### Crystals that contain potassium: electronic permittivity and band gap

This table gives calculated electronic permittivity and band gap for 14 crystals that contain potassium. The method is PBEsol, and the calculations were done in Quantum ESPRESSO.

```
crystal	structure	electronic relative permittivity	band gap (eV)
KBr	zinc blende	2.089	4.35
K4Br3Cl	Im-3m	2.909	4.18
K3LiI4	Pm-3m	3.174	3.42
Cs3KH4	Pm-3m	3.200	1.35
K7LiS4	P-43m	3.267	2.33
KAsO2	Pbcm	3.292	3.60
K2Se	antifluorite	3.362	2.13
KAuO2	Cmcm	3.595	1.50
CsKNaAlH6	F-43m	3.674	2.11
KAgBr2	P-3m1	3.877	2.12
KAg3Cl4	Pm-3m	4.627	0.93
KTaO3	cubic perovskite	5.468	2.13
KNaZrN2	P-4m2	5.830	1.48
KAg2PS4	I-42m	6.328	1.17
```

The band gap ranges from 0.93 eV for KAg3Cl4 to 4.35 eV for KBr. The band gap mostly runs against the electronic permittivity. A higher electronic permittivity usually comes with a smaller band gap. Not every crystal fits. KTaO3 has the higher electronic permittivity (5.468, against 3.200 for Cs3KH4) but the larger band gap (2.13 eV, against 1.35 eV).